## Comparison of crystals of three elements by refractive index and density

The refractive index and density of 10 crystals of three elements follow, all computed in Quantum ESPRESSO with PBE.

```
crystal         structure  long-wavelength refractive index  density (g/cm³)
Al5GaP6              Pmm2                              2.92             2.59
CdZnS2             Pmn2_1                              2.46             4.38
ZnBeS2              P-4m2                              2.37             3.35
Rb2TeI6             Fm-3m                              2.24             4.15
RbLiH2             P4/mmm                              1.81             1.97
MgAgF3   cubic perovskite                              1.66             4.96
CsMgCl3          P6_3/mmc                              1.62             2.90
AlAsO4                I-4                              1.57             2.70
Rb2TeF6             Fm-3m                              1.47             3.51
CsNa3F4             Pm-3m                              1.43             3.05
```

The density and the refractive index show no clear relation here. The highest density belongs to MgAgF3 (4.96 g/cm³), the lowest to RbLiH2 (1.97 g/cm³).